Crystals that contain germanium and their longitudinal speed of sound and c-axis product of resistivity and mean free path

Calculations with PBEsol, run in the unnamed code, provide the longitudinal speed of sound and c-axis product of resistivity and mean free path of the 8 crystals that contain germanium listed below.

```
crystal,structure,longitudinal speed of sound (km/s),c-axis product of resistivity and mean free path (×10⁻¹⁶ Ω m²)
BaIn2AuGe,I4mm,3.304,40.6
Pt4SiGe,P4/mmm,4.412,6.6
LaMg2Ge2,P-3m1,4.546,15.8
SrRhGe3,I4mm,4.595,14.2
TaWGe,I4mm,4.668,5.9
SrNiGe3,I4mm,4.728,20.3
TiMoGe2,P4mm,6.042,32.4
V2GeC,R3m,7.292,13.9
```

The longitudinal speed of sound ranges from 3.304 km/s for BaIn2AuGe to 7.292 km/s for V2GeC. No clear relation between the c-axis product of resistivity and mean free path and the longitudinal speed of sound appears in this table.